# Exercise: elastic constant C11, volume per atom, Debye temperature and bulk modulus for crystals of space group P-3m1

We look at 13 crystals of space group P-3m1. The table gives their elastic constant C11, volume per atom, Debye temperature and bulk modulus. The values were calculated in VASP with PBEsol.

\begin{tabular}{lrrrr}
\hline
crystal & C11 (GPa) & volume per atom (Å³) & elastic Debye temperature (K) & bulk modulus (GPa) \\
\hline
Al2GaN3 & 567.6 & 8.659 & 966.4 & 253 \\
Zr3C2N & 486.5 & 12.464 & 729.3 & 246 \\
Li2HfN2 & 389.1 & 9.747 & 629.0 & 144 \\
HfNbC2 & 478.2 & 12.215 & 568.6 & 258 \\
ScGaCu2O4 & 215.6 & 11.791 & 448.9 & 154 \\
Si3Sn & 129.4 & 23.268 & 392.7 & 73 \\
Ir3Si2 & 443.4 & 14.056 & 380.4 & 269 \\
SrCa2N2 & 126.7 & 18.157 & 369.8 & 69 \\
Sr2CaSe3 & 85.3 & 28.331 & 284.6 & 47 \\
CuAgSn2 & 115.0 & 20.333 & 231.2 & 82 \\
SnP & 68.0 & 24.750 & 214.8 & 49 \\
Cd3Te2Se & 91.0 & 25.449 & 208.7 & 61 \\
Zn2CdSb2 & 83.2 & 23.369 & 192.3 & 55 \\
\hline
\end{tabular}

Crystals with a larger volume per atom mostly have a lower elastic constant C11. Compare Zr3C2N and Li2HfN2. The volume per atom is larger for Zr3C2N, 12.464 Å³ against 9.747 Å³. Still, the elastic constant C11 of Zr3C2N is higher, 486.5 GPa against 389.1 GPa.